The table below lists the minimum optical phonon frequency and c-axis Drude plasma energy of 9 crystals of space group P-3m1, as they were calculated with PBEsol in VASP 6.6.1. No calculation was needed for the mean atomic mass, which was obtained from the formula of each crystal.

| crystal | min. optical phonon at Γ (cm⁻¹) | mean atomic mass (u) | c-axis Drude plasma energy (eV) |
|---|---|---|---|
| Ga3Ag2 | 54.5 | 84.98 | 8.2 |
| In3Ag2 | 52.0 | 112.04 | 7.9 |
| InCu2Ag | 67.1 | 87.45 | 7.8 |
| Hf3CN2 | 105.7 | 95.92 | 7.7 |
| In2CuAg | 102.3 | 100.26 | 7.7 |
| TaNb2C3 | 125.2 | 67.13 | 7.2 |
| Al3Ni2Ru | 156.7 | 49.90 | 5.2 |
| AlCo2Ge2 | 150.9 | 58.02 | 3.5 |
| Hf2TiSi3 | 112.3 | 81.52 | 2.9 |

Of all the crystals listed, Ga3Ag2 had the highest c-axis Drude plasma energy and Hf2TiSi3 the lowest. The c-axis Drude plasma energy and the minimum optical phonon frequency largely ran against each other: a higher c-axis Drude plasma energy usually came with a lower minimum optical phonon frequency. One exception was Al3Ni2Ru: its c-axis Drude plasma energy was higher than that of Hf2TiSi3 (5.2 eV against 2.9 eV), yet its minimum optical phonon frequency, 156.7 cm⁻¹, was higher than the 112.3 cm⁻¹ of Hf2TiSi3. Crystals that contain silver, of which there were 4, had a mean c-axis Drude plasma energy of 7.9 eV, compared with 5.3 eV for all others.